Listed below are 9 gallium-doped crystals that contain silicon together with their change in volume per atom, substitution energy and distance to the site's neighbours. These values were obtained from PET-OMat-S calculations in UPET 0.3.1.

| crystal | crystal structure | defect | change in volume (%) | substitution energy (eV) | mean distance to neighbours (Å) |
|---|---|---|---|---|---|
| SiCO4 | C222_1 | Ga-doped, cell of 24 atoms | 14.6 | −0.5 | 1.819 |
| SrAlSi | P-6m2 | Ga-doped, cell of 24 atoms | 1.1 | −0.1 | 2.474 |
| Ti4Si3Ge | Fmmm | Ga-doped, cell of 32 atoms | −0.5 | 0.1 | 2.768 |
| HfSi2 | Cmcm | Ga-doped, cell of 30 atoms | 0.3 | 0.1 | 2.737 |
| CdSiAs2 | I-42d | Ga-doped, cell of 40 atoms | −0.6 | 0.2 | 2.562 |
| Si7Ge | Cm | Ga-doped, cell of 32 atoms | 0.4 | 0.4 | 2.392 |
| FeSi | CsCl type | Ga-doped, cell of 32 atoms | 0.8 | 0.8 | 2.436 |
| HfSi5N8 | Pm | Ga-doped, cell of 42 atoms | 1.7 | 2.8 | 1.900 |
| Zn2SiO4 | I-42d | Ga-doped, cell of 28 atoms | 2.5 | 4.8 | 1.860 |

The change in volume per atom tends to decrease as the distance to the site's neighbours increases. Crystals whose distance to the site's neighbours is larger mostly show a smaller change in volume per atom. One exception is Ga-doped SrAlSi, compared with Ga-doped Si7Ge. Although the distance to the site's neighbours of Ga-doped SrAlSi is larger (2.474 Å against 2.392 Å), its change in volume per atom (1.1 %) is larger than that of Ga-doped Si7Ge (0.4 %). At 2.768 Å, the distance to the site's neighbours of Ga-doped Ti4Si3Ge is the largest in this set. That of Ga-doped SiCO4, at 1.819 Å, is the smallest.